Calculations with r2SCAN in GPAW supplied the formation energy and density of states near the Fermi level for the 10 crystals of space group I4/mcm listed here. The mean atomic mass is included for reference. It depends only on the formula and not on any calculation.

```
crystal,formation energy (eV/atom),DOS within 0.2 eV of the Fermi level (states/eV per atom),mean atomic mass (u)
Ti2Rh,-0.48,1.44,66
CsN3,1.05,1.01,44
Zr2Ni,-0.32,0.94,80
Ta2Ni,-0.25,0.86,140
Hf2Ir,-0.76,0.82,183
Hf2Ni,-0.32,0.81,139
InP,0.21,0.52,73
MnSi2,-0.04,0.50,37
Ta2B,-0.57,0.43,124
TiSb2,-0.42,0.27,97
```

In this table, the density of states near the Fermi level and the mean atomic mass show no clear relation to each other. Of all the entries, Ti2Rh shows the highest density of states near the Fermi level and TiSb2 the lowest: 1.44 states/eV per atom against 0.27 states/eV per atom.